For 8 crystals that contain oxygen, the following table gives the transverse speed of sound, bulk modulus, Young's modulus and longitudinal speed of sound as calculated with MACE-MPA-0 in MACE.

| crystal | transverse speed of sound (km/s) | bulk modulus (GPa) | Young's modulus (GPa) | longitudinal speed of sound (km/s) |
|---|---|---|---|---|
| BaSrCa2Sb2O (Imm2) | 2.254 | 37.3 | 57 | 3.888 |
| ScTaGe2O6 (Amm2) | 2.343 | 93.3 | 83 | 4.901 |
| La2ZnMo3O10 (I-4m2) | 2.544 | 103.1 | 103 | 5.083 |
| Sr2WO4 (I4/mmm) | 2.805 | 120.2 | 139 | 5.316 |
| ZrHfTiNbO8 (Pm) | 2.644 | 137.0 | 124 | 5.491 |
| AlIn2BO6 (R32) | 3.205 | 138.9 | 141 | 6.375 |
| Zn2SiSnO6 (R3) | 3.995 | 202.8 | 251 | 7.390 |
| HfSi2Ge4SnO16 (C2/m) | 4.502 | 214.7 | 318 | 7.834 |

There are no exceptions in this table: the ranking by transverse speed of sound and the ranking by Young's modulus are identical. Of all the crystals in the table, HfSi2Ge4SnO16 has the highest Young's modulus at 318 GPa, while BaSrCa2Sb2O has the lowest Young's modulus at 57 GPa.